None of the numbers in this table were measured. They are the band gaps of 9 crystals that contain mercury, computed with PBEsol+SOC in VASP 6.6.1. These calculations start from structures that had already been relaxed, using PBEsol rather than the method applied here. The mean atomic mass in the table is not a result of the calculations. It follows directly from the chemical formula.

```
crystal,structure,mean atomic mass (u),band gap (eV)
GaInHgTe4,I-4,127.9,0.3
KHgF3,cubic perovskite,59.3,0.3
Cd3HgSeS3,P3m1,89.1,0.3
Zn3HgSeS3,P3m1,71.5,0.8
BaHgO2,R-3m,92.5,2.4
HgPbSeS,P3m1,129.7,0.4
HgPbO2,R-3m,109.9,1.0
CaMg2Hg3O6,C2/m,65.5,2.0
SrHgO2,R-3m,80.1,2.3
```

In this table, the band gap and the mean atomic mass show no clear relation to each other. On average, the band gap is 1.9 eV for the 4 crystals that contain oxygen and 0.4 eV for the remaining ones.